# Calculated maximum atomic spin moment and maximum gap near the Fermi level for point defects in crystals that contain oxygen

In this exercise we look at 10 point defects in crystals that contain oxygen. For each one, the maximum atomic spin moment and maximum gap near the Fermi level were calculated with LAK, using VASP 6.6.1. The atomic positions and cell shapes were taken from a relaxation with r2SCAN.

| crystal | crystal structure | defect | max. spin moment of an atom (μB) | max. gap near the Fermi level (eV) |
|---|---|---|---|---|
| MgO | rock salt | Mg vacancy, cell of 31 atoms | 0.2 | 5.998 |
| SiO2 | P3_221 | Ga-doped, cell of 27 atoms | 0.2 | 5.822 |
| Al3GaO6 | R3 | 8.33% Sn | 0.4 | 3.726 |
| HfO2 | P4_2/nmc | Hf vacancy, cell of 23 atoms | 0.7 | 2.966 |
| Zr2HfTiO8 | I-42m | Zr vacancy, cell of 23 atoms | 0.7 | 2.858 |
| HfTi2GeO8 | P3 | 12.5% N | 0.6 | 2.842 |
| CO2 | P4_12_12 | 12.5% Sb | 0.3 | 2.662 |
| CrGaO3 | R3c | 25% Ge | 3.2 | 2.576 |
| MgSiO3 | C2/c | Au-doped, cell of 40 atoms | 0.6 | 2.393 |
| CrClO | – | 25% N, sheet | 2.8 | 1.323 |

In most rows, the maximum gap near the Fermi level is smaller when the maximum atomic spin moment is larger. This is a tendency rather than a strict rule. Compare the Hf vacancy in HfO2 and CO2 with 12.5% Sb. The Hf vacancy in HfO2 has the larger maximum atomic spin moment, 0.7 μB against 0.3 μB. But its maximum gap near the Fermi level, 2.966 eV, is larger than the 2.662 eV of CO2 with 12.5% Sb.